Overview of volume per atom and density in crystals of three elements

Values of volume per atom and density were calculated for 9 crystals of three elements using PET-MAD-S 1.6+D3(BJ) in UPET and are tabulated here. The mean atomic mass is computed from the formula and is not an output of the calculations.

```
crystal	volume per atom (Å³)	density (g/cm³)	mean atomic mass (u)
AlGa7P8 (P3m1)	19.994	3.96	47.68
Y2Si2O7 (C2/m)	12.938	4.04	31.45
CsRbBr2 (P4/mmm)	36.750	4.27	94.55
Zr2TiO6 (P-3m1)	10.303	5.84	36.26
ZrGeO4 (I4_1/a)	10.384	6.07	37.98
LaIO (P4/nmm)	25.646	6.08	93.94
BaHgO2 (R-3m)	23.534	6.53	92.48
CdSnO2 (P2_1/m)	16.706	6.54	65.78
ZrHfO4 (I4_1/a)	11.107	8.31	55.62
```

CsRbBr2 shows the largest volume per atom in the table (36.750 Å³). The smallest volume per atom belongs to Zr2TiO6 (10.303 Å³). The volume per atom mostly increases along with the mean atomic mass, with some exceptions. ZrGeO4 is an exception to this: its mean atomic mass is higher than that of Y2Si2O7 (37.98 u against 31.45 u), yet its volume per atom is smaller (10.384 Å³ against 12.938 Å³). CsRbBr2 and LaIO have nearly the same mean atomic mass (94.55 u and 93.94 u) but clearly different volume per atom (36.750 Å³ and 25.646 Å³).